### Crystals that contain nitrogen: Young's modulus and Debye temperature

For 12 crystals that contain nitrogen, PET-OMAD-S+D3(BJ) calculations in UPET 0.3.1 yield the Young's modulus and Debye temperature shown in the table. Whether all of these crystals can be made lies outside what these calculations show, and some of them exist only on paper.

```
crystal     structure  Young's modulus (GPa)  elastic Debye temperature (K)
Zn3AlGaN4          Cc                   76.2                         341.58
YGaN2          Pmc2_1                   87.7                         332.81
Hf3Si3N8          P-6                  117.4                         363.34
Mg4SiSn3N8       P3m1                  139.2                         471.25
YInB2N4           R3m                  142.8                         487.02
ScGa5N6          P3m1                  201.6                         540.46
Si5PbN8            Pm                  220.7                         625.06
AlN          P6_3/mmc                  308.8                         914.25
B4As3N          P-43m                  321.5                         743.62
YSc2AlN4           Cm                  327.2                         772.61
ScN         rock salt                  409.4                         922.41
ScAl3N4         Pm-3m                  470.1                        1092.14
```

A higher Debye temperature usually goes with a higher Young's modulus in this set. Compare Zn3AlGaN4 and YGaN2. The Debye temperature of Zn3AlGaN4 is higher, 341.58 K against 332.81 K, yet its Young's modulus of 76.2 GPa is lower than the 87.7 GPa of YGaN2. The mean Young's modulus is 352.1 GPa over the 4 crystals that contain scandium and 176.8 GPa over the others.